The table below contains 6 crystals of space group C2/m. For each of them it gives the minimum optical phonon frequency, density of states at the Fermi level, mean nearest-neighbour distance and maximum zone-centre phonon frequency without LO shift, which were calculated with PBEsol using the unnamed code.

```
crystal     min. optical phonon at Γ (cm⁻¹)  DOS at the Fermi level (states/eV per atom)  mean nearest-neighbour distance (Å)  max. phonon at Γ, no LO shift (cm⁻¹)
SrScC4                                130.4                                         0.19                                1.679                                  1722
SrHfC4                                 93.7                                         0.25                                1.688                                  1596
Al3Sn                                  16.4                                         0.44                                2.859                                   308
Ti2FeSe2S2                            126.0                                         0.51                                2.346                                   360
SnPb3                                  22.6                                         0.52                                3.368                                    95
SrZrC4                                105.3                                         0.27                                1.690                                  1613
```

The density of states at the Fermi level and the mean nearest-neighbour distance tend to go together in this table: a higher density of states at the Fermi level usually comes with a larger mean nearest-neighbour distance. Not every pair follows the trend. Ti2FeSe2S2, whose density of states at the Fermi level is higher than that of Al3Sn (0.51 states/eV per atom versus 0.44 states/eV per atom), has a mean nearest-neighbour distance of 2.346 Å, which is smaller than the 2.859 Å found for Al3Sn. Averaged over the 3 crystals that contain carbon, the density of states at the Fermi level is 0.24 states/eV per atom. For the remaining crystals the mean is 0.49 states/eV per atom. Ti2FeSe2S2 and SnPb3 are a useful pair to compare. Their density of states at the Fermi level is nearly equal, 0.51 states/eV per atom and 0.52 states/eV per atom, while the mean nearest-neighbour distance differs clearly, 2.346 Å and 3.368 Å. The highest density of states at the Fermi level in the table belongs to SnPb3, at 0.52 states/eV per atom. The lowest belongs to SrScC4, at 0.19 states/eV per atom.